Calculations with r2SCAN+SOC in VASP 6.6.1 were carried out for 10 crystals of space group P4/mmm, and the resulting maximum atomic orbital moment and net spin moment per atom are collected in the table. Geometries were taken from a previous relaxation with r2SCAN. No calculation is needed for the mean atomic mass, which is fixed by the formula of each crystal.

| crystal | mean atomic mass (u) | max. orbital moment of an atom (μB) | net moment per atom (μB) |
|---|---|---|---|
| FeNiPt2 | 126 | 0.070 | 1.3 |
| MnIr | 124 | 0.093 | 0.0 |
| MnIn2 | 95 | 0.012 | 1.1 |
| TaFePb2O6 | 75 | 0.027 | 0.5 |
| MnGa2 | 65 | 0.002 | 0.7 |
| BaFe2SnO6 | 46 | 0.019 | 0.8 |
| SrCaRu2O6 | 43 | 0.009 | 0.4 |
| ZrVN2 | 43 | 0.013 | 0.5 |
| ScMnS2 | 41 | 0.008 | 1.1 |
| MnAl2 | 36 | 0.005 | 0.6 |

Of all entries, FeNiPt2 has the largest net spin moment per atom, at 1.3 μB, while MnIr has the smallest net spin moment per atom, at 0.0 μB. Within this table, net spin moment per atom cannot be predicted from maximum atomic orbital moment in any evident way. The series MnAl2 0.6 μB, MnGa2 0.7 μB, MnIn2 1.1 μB differs only in one element, taken from successive rows of the same group. The net spin moment per atom rises steadily along it.